# Crystals of two elements: Fermi velocity and density of states near the Fermi level

Here are 12 crystals of two elements with their Fermi velocity and density of states near the Fermi level. These values come from optB88-vdW calculations run in VASP 6.6.1. Before these calculations, the structures had been relaxed with a different method, PBEsol. The mean atomic mass column needs no calculation at all, since the formula fixes it.

```
crystal    structure  mean Fermi velocity (×10⁵ m/s)  DOS within 0.2 eV of the Fermi level (states/eV per atom)  mean atomic mass (u)
InHg2         I4/mmm                          12.753                                                       0.35                 172.0
Cu3Ru          P-6m2                           4.602                                                       0.75                  72.9
TeSe     zinc blende                           4.706                                                       0.96                 103.3
YB2           P6/mmm                           6.090                                                       0.31                  36.8
TaC        rock salt                           9.495                                                       0.32                  96.5
Zr2Ag         I4/mmm                           4.088                                                       0.65                  96.8
BaSi2         P6/mmm                           5.422                                                       0.59                  64.5
CoPt         WC type                           3.657                                                       1.01                 127.0
NiW3      Cu3Au type                           4.985                                                       0.80                 152.6
Cu3Pt          P-6m2                           8.646                                                       0.34                  96.4
CoSi2       fluorite                           7.638                                                       0.34                  38.4
NbAg          P4/mmm                           5.466                                                       0.94                 100.4
```

As a rough rule, crystals with a higher Fermi velocity here tend to have a lower density of states near the Fermi level, though not in every case. For InHg2 and YB2, the Fermi velocity is 12.753 ×10⁵ m/s and 6.090 ×10⁵ m/s, and the density of states near the Fermi level is 0.35 states/eV per atom and 0.31 states/eV per atom. Here the crystal with the higher Fermi velocity has the higher density of states near the Fermi level, against the tendency. A further case is NbAg against Zr2Ag. With 5.466 ×10⁵ m/s against 4.088 ×10⁵ m/s, NbAg has the higher Fermi velocity, but its density of states near the Fermi level is higher: 0.94 states/eV per atom against 0.65 states/eV per atom. The highest density of states near the Fermi level in the table belongs to CoPt (1.01 states/eV per atom). The lowest belongs to YB2 (0.31 states/eV per atom). BaSi2 and NbAg have nearly the same Fermi velocity (5.422 ×10⁵ m/s and 5.466 ×10⁵ m/s), but their density of states near the Fermi level differs clearly: 0.59 states/eV per atom against 0.94 states/eV per atom.